Log entry: elastic constant C44, maximum zone-centre phonon frequency without LO shift and elastic constant C11 of crystals of space group P4mm

The table below lists elastic constant C44, maximum zone-centre phonon frequency without LO shift and elastic constant C11 for 18 crystals of space group P4mm, all calculated with PET-OMat-S in UPET.

```
crystal      C44 (GPa)  max. phonon at Γ, no LO shift (cm⁻¹)  C11 (GPa)
LaYAu2Bi4           20                                 117.8         82
MnFe6CoPt2         107                                 285.5        264
AlGaIrRu           101                                 342.9        351
LaCeFe2Ge2           7                                 260.1        140
MnFeCoNi9          131                                 282.6        249
ScTaMnCo            56                                 281.4        287
MnFe6NiPt2          96                                 268.8        305
Cd3CoAgPd3          43                                 181.4        122
CoNiSiSn            67                                 324.8        162
MnCoNi3Pd3         102                                 249.0        216
TiCoCuAg            63                                 250.4        154
Al3Co3CuPt         124                                 382.1        231
MnFe2Pd5Pt2         87                                 245.3         94
Hf2V2SiGe           96                                 363.6        194
TaAlNiRu            75                                 325.4        254
HfWMo2N2           122                                 622.5        428
CoCu2Ag3            50                                 227.2        164
ScNbMnCo            42                                 302.1        270
```

HfWMo2N2 comes out with the highest maximum zone-centre phonon frequency without LO shift, 622.5 cm⁻¹. The lowest maximum zone-centre phonon frequency without LO shift belongs to LaYAu2Bi4, at 117.8 cm⁻¹. On the whole, crystals with a higher elastic constant C11 also have a higher maximum zone-centre phonon frequency without LO shift, though not every pair follows this. MnFe6NiPt2 and Hf2V2SiGe don't fit this. The elastic constant C11 of MnFe6NiPt2 is higher (305 GPa vs. 194 GPa), but its maximum zone-centre phonon frequency without LO shift of 268.8 cm⁻¹ is lower than the 363.6 cm⁻¹ of Hf2V2SiGe. Likewise for ScTaMnCo and Al3Co3CuPt: with 287 GPa against 231 GPa, ScTaMnCo has the higher elastic constant C11, yet ScTaMnCo is the one whose maximum zone-centre phonon frequency without LO shift is lower (281.4 cm⁻¹ vs. 382.1 cm⁻¹). Mean maximum zone-centre phonon frequency without LO shift: 219.7 cm⁻¹ for the 3 crystals that contain silver, 310.3 cm⁻¹ for all others.